**Density and mean nearest-neighbour distance of crystals of three elements**

The table lists the density and mean nearest-neighbour distance of 14 crystals of three elements, calculated with PBE in CP2K. Unlike the other columns, the mean atomic mass follows directly from the formula.

| crystal | density (g/cm³) | mean atomic mass (u) | mean nearest-neighbour distance (Å) |
|---|---|---|---|
| HfTaC2 (R-3m) | 13.7 | 95.9 | 2.2558 |
| IrPS (Pmn2_1) | 8.9 | 85.1 | 2.2597 |
| Ca2Pb3Sb3 (P-4m2) | 7.5 | 133.4 | 3.4338 |
| Zr3WO8 (P-4m2) | 7.3 | 48.8 | 2.0907 |
| HfSiO4 (I-4m2) | 6.6 | 45.1 | 1.8386 |
| Zr2TiC3 (Immm) | 6.0 | 44.4 | 2.2737 |
| TiMoSi4 (F222) | 5.1 | 42.7 | 2.5210 |
| AlGaSe3 (R3c) | 5.1 | 66.7 | 2.5588 |
| Zr3SiO8 (P2/m) | 5.0 | 35.8 | 1.9684 |
| YSc2N3 (P2_1/m) | 4.8 | 36.8 | 2.2671 |
| Ge3SeS2 (Immm) | 4.7 | 60.2 | 2.7323 |
| Ti3VO8 (Cm) | 3.7 | 26.9 | 1.8457 |
| SiCO4 (F-43m) | 2.1 | 17.3 | 1.4170 |
| TiSiO4 (P-6m2) | 1.8 | 23.3 | 1.6743 |

Broadly, a larger mean nearest-neighbour distance goes with a higher mean atomic mass in this set. Compare TiMoSi4 and HfTaC2: TiMoSi4 has the larger mean nearest-neighbour distance, 2.5210 Å against 2.2558 Å, yet its mean atomic mass of 42.7 u is lower than the 95.9 u found for HfTaC2. Compare IrPS and YSc2N3. Their mean nearest-neighbour distances are close, 2.2597 Å and 2.2671 Å, yet their mean atomic masses are 85.1 u and 36.8 u.

Volumes calculated with PBE tend to be slightly larger than measured ones, which makes the densities slightly too low.